# Crystals of space group Fmm2 compared by maximum atomic spin moment and band gap on the k-point mesh

We use VASP 6.6.1 to calculate, with r2SCAN, the maximum atomic spin moment and band gap on the k-point mesh of 6 crystals of space group Fmm2. The table collects the results. PBE+U supplies the relaxed structures on which these calculations rest. Gaps under 0.1 eV are given as zero. The mean atomic mass does not come from the calculations. It follows from the formula.

\begin{tabular}{lrrr}
\hline
crystal & mean atomic mass (u) & max. spin moment of an atom (μB) & gap on the k-point mesh (eV) \\
\hline
Mg4Fe6O13 & 28 & 4.0 & 2.20 \\
Sr4Co6SO16 & 37 & 2.9 & 0.49 \\
Sr4Fe6O13 & 39 & 4.0 & 2.20 \\
Sr4V2AgO9 & 44 & 0.6 & 0.00 \\
Ca4Fe6O13 & 31 & 4.0 & 2.24 \\
KBa2Co3O6 & 49 & 1.6 & 0.00 \\
\hline
\end{tabular}

The maximum atomic spin moment and the band gap on the k-point mesh mostly go up together in this table. The 3 crystals that contain iron have a mean band gap on the k-point mesh of 2.21 eV, while the others average 0.16 eV.

Whether all of these crystals can be made remains open, since calculations of this kind do not settle it. Some exist only on paper.